Boron interstitials compared by density of states near the Fermi level and defect formation energy

None of the values below were measured. The density of states near the Fermi level and defect formation energy of these 12 boron interstitials were calculated with r2SCAN in the unnamed plane-wave code.

```
crystal,crystal structure,defect,DOS within 0.4 eV of the Fermi level (states/eV per atom),defect formation energy (eV)
NbB2,P6/mmm,"B interstitial, cell of 25 atoms",0.3,7.29
AlNi,CsCl type,"B interstitial, cell of 33 atoms",0.4,3.21
NiTe,NiAs type,"B interstitial, +0.5% biaxial strain in the (0001) plane, cell of 33 atoms",0.6,2.89
TaNbC2,P-6m2,"B interstitial, cell of 49 atoms",0.4,2.85
ZrAs,P6_3/mmc,"B interstitial, cell of 33 atoms",0.4,2.54
Li,fcc,"B interstitial, cell of 37 atoms",0.4,1.79
TiSi,Pnma,"B interstitial, cell of 33 atoms",0.4,1.46
HfZn2,cubic Laves,"B interstitial, cell of 25 atoms",0.7,1.38
LaAu,Cmcm,"B interstitial, −0.5% biaxial strain in the (001) plane, cell of 25 atoms",0.8,1.19
Sc2AlSi2,P4/mbm,"B interstitial, cell of 31 atoms",0.4,0.98
Ta4Co3,P6/mmm,"B interstitial, cell of 29 atoms",0.8,0.28
NiRu,R-3m,"B interstitial, cell of 33 atoms",1.2,-0.30
```

As a rule, the density of states near the Fermi level falls as the defect formation energy rises in this table. Not every pair fits. With a defect formation energy of 2.89 eV, the B interstitial in NiTe is ahead of the B interstitial in TiSi at 1.46 eV, but its density of states near the Fermi level of 0.6 states/eV per atom is higher than the 0.4 states/eV per atom of the B interstitial in TiSi. Energies of the defects, all neutral, are given for atoms exchanged with the pure elements.